Mean nearest-neighbour distance and surface energy for a set of films that contain hafnium

The table lists 10 films that contain hafnium with their mean nearest-neighbour distance and surface energy. All values were calculated with MACE-MPA-0 in MACE.

\begin{tabular}{lrrrr}
\hline
crystal & crystal structure & film & mean nearest-neighbour distance (Å) & surface energy (J/m²) \\
\hline
HfW(110) & CsCl type & 11.6 Å & 2.81 & 2.21 \\
HfTi3(110) & P4/mmm & 6.4 Å & 2.79 & 1.54 \\
HfGe2(001) & Cmcm & 3.8 Å & 2.67 & 1.18 \\
Hf2CoAuSn2(11-20) & R3m & 8.8 Å & 2.60 & 1.46 \\
HfTa2Si6(001) & C222 & 19.9 Å & 2.60 & 1.95 \\
HfMoSi(010) & Pnma & 5.2 Å & 2.59 & 2.56 \\
Zr2Hf3TiN6(100) & C2/m & 9.5 Å & 2.16 & 2.35 \\
HfO2(100) & P4\_2/nmc & 12.4 Å & 2.06 & 1.24 \\
HfSnO4(010) & Cmmm & 6.9 Å & 2.01 & 0.92 \\
MgHf2O5(001) & Cmcm & 15.7 Å & 2.00 & 1.62 \\
\hline
\end{tabular}

The surface energy is highest for HfMoSi(010) (2.56 J/m²) and lowest for HfSnO4(010) (0.92 J/m²). Knowing the surface energy of a crystal here does not tell us much about its mean nearest-neighbour distance. The mean surface energy is 1.26 J/m² for the 3 crystals that contain oxygen, and 1.89 J/m² for the rest.